The table lists the lattice parameters a of 10 crystals with the Heusler structure, calculated with r2SCAN in VASP. No calculation is needed for the mean atomic mass, which follows from the formula.

| crystal | a (Å) | mean atomic mass (u) |
|---|---|---|
| MgSc2Al | 6.9300 | 35.30 |
| ScHgPd2 | 6.5401 | 114.60 |
| ZrRu2Sn | 6.4391 | 103.02 |
| MnPt2Sn | 6.4208 | 140.95 |
| HfRu2Sn | 6.3992 | 124.83 |
| LiGa2Ag | 6.3625 | 63.56 |
| TaRu2Sn | 6.3514 | 125.45 |
| TiRu2Sn | 6.2552 | 92.18 |
| AlRu2W | 6.0813 | 103.24 |
| Ni2CuSi | 5.5614 | 52.25 |

At the extremes of lattice parameter a stand MgSc2Al with 6.9300 Å and Ni2CuSi with 5.5614 Å. Across these crystals, the mean atomic mass gives no clear indication of the lattice parameter a. The series TiRu2Sn 6.2552 Å, ZrRu2Sn 6.4391 Å, HfRu2Sn 6.3992 Å changes one element down a group, but the lattice parameter a neither rises nor falls throughout.